# Formation energies of crystals of space group P-62m that contain phosphorus

The formation energies of 13 crystals of space group P-62m that contain phosphorus follow. They were calculated with Quantum ESPRESSO, using PBE. The mean atomic mass is not a calculated result. It follows from the formula.

```
crystal     mean atomic mass (u)  formation energy (eV/atom)
CaHgP                         91                       −0.56
Ca3Hg3AsP2                    95                       −0.58
CrFeNi2P2                     48                       −0.48
ZrRuP                         74                       −1.13
Zr10Al3P3                     68                       −0.77
RuMoP                         76                       −0.50
MnCuP                         50                       −0.16
CrFePt2P2                     93                       −0.28
CaAgP                         60                       −0.78
CrFeCo2P2                     48                       −0.53
MnPtP                         94                       −0.37
CrFePd2P2                     64                       −0.27
MnCoP                         48                       −0.61
```

The formation energy ranges from −1.13 eV/atom for ZrRuP to −0.16 eV/atom for MnCuP. Sorting by formation energy gives no clear order in the mean atomic mass. Series: CrFeNi2P2 −0.48 eV/atom, CrFePd2P2 −0.27 eV/atom, CrFePt2P2 −0.28 eV/atom. One element is replaced by the next one down its group. The formation energy shows no steady trend.